I ran PBE calculations in VASP for 10 crystals that contain copper, and the table collects the resulting volume per atom and density.

```
crystal,structure,volume per atom (Å³),density (g/cm³)
Ti3NiCu2S8,R-3m,17.6,3.939
La4Cu2AgHgSb8,I-42m,26.4,7.728
CuAg2Mo2,I4mm,15.6,10.028
Cu2MoSnSe6,R3,22.9,5.902
Cu2AgSn,P3m1,16.4,8.928
CoCu,C2/m,11.5,8.873
NbCu2,P6_422,14.4,8.438
Mg6CuSn,Amm2,21.3,3.198
TiCoCuPt,Pmmm,13.2,11.465
ZrVCu6,Pmm2,13.5,8.049
```

The density and the volume per atom largely move against each other: the higher the one, the smaller the other, as a rule. The rule does not hold for Cu2AgSn compared with ZrVCu6. Its density is higher (8.928 g/cm³ versus 8.049 g/cm³), but its volume per atom is larger (16.4 Å³ versus 13.5 Å³). I find the comparison between Cu2AgSn and ZrVCu6 instructive. Cu2AgSn packs its atoms less tightly, but each weighs 88.42 u on average, against 65.43 u for ZrVCu6. Since density is the mean atomic mass divided by the volume per atom, that heavier mass is what makes Cu2AgSn the denser crystal. I found another exception in La4Cu2AgHgSb8 and Ti3NiCu2S8. Although La4Cu2AgHgSb8 has the higher density of the two, 7.728 g/cm³ versus 3.939 g/cm³, its volume per atom is larger: 26.4 Å³ against 17.6 Å³ for Ti3NiCu2S8. Although La4Cu2AgHgSb8 has more volume per atom than Ti3NiCu2S8, it ends up denser. Its atoms average 122.83 u, while those of Ti3NiCu2S8 average 41.85 u, and with density defined as mean atomic mass over volume per atom, this mass difference is what decides the matter.